Calculations with PBEsol in SIESTA 5.4.2 were carried out for 8 films with (111) faces. The table gives the resulting surface energy, mean nearest-neighbour distance, work function and density of states near the Fermi level.

\begin{tabular}{lrrrrrr}
\hline
crystal & crystal structure & film & surface energy (J/m²) & mean nearest-neighbour distance (Å) & work function (eV) & DOS within 0.2 eV of the Fermi level (states/eV per atom) \\
\hline
PdSe2(111) & Pa-3 & 7.2 Å & 0.80 & 2.5187 & 5.456 & 0.649 \\
Ni(111) & fcc & 10.0 Å & 2.74 & 2.4266 & 4.939 & 1.728 \\
Au(111) & bcc & 13.1 Å & 1.66 & 2.7626 & 4.778 & 0.257 \\
In2Pt(111) & antifluorite & 14.9 Å & 0.95 & 2.7643 & 4.025 & 0.386 \\
In2Au(111) & antifluorite & 7.5 Å & 0.75 & 2.8514 & 3.807 & 0.414 \\
Sn(111) & fcc & 8.2 Å & 0.46 & 3.1824 & 3.612 & 0.538 \\
LiCd(111) & Fd-3m & 7.6 Å & 1.40 & 2.7926 & 3.606 & 0.417 \\
Nb(111) & bcc & 12.3 Å & 2.71 & 2.7104 & 3.393 & 1.115 \\
\hline
\end{tabular}

No crystal in the table exceeds the surface energy of Ni(111), which is 2.74 J/m², and none falls below that of Sn(111), which is 0.46 J/m². Across the table, the mean nearest-neighbour distance tends to decrease as the surface energy increases, though not in every case. Not every pair follows the trend, however. Au(111) has a higher surface energy than PdSe2(111), with 1.66 J/m² compared with 0.80 J/m², but its mean nearest-neighbour distance of 2.7626 Å is larger than the 2.5187 Å of PdSe2(111).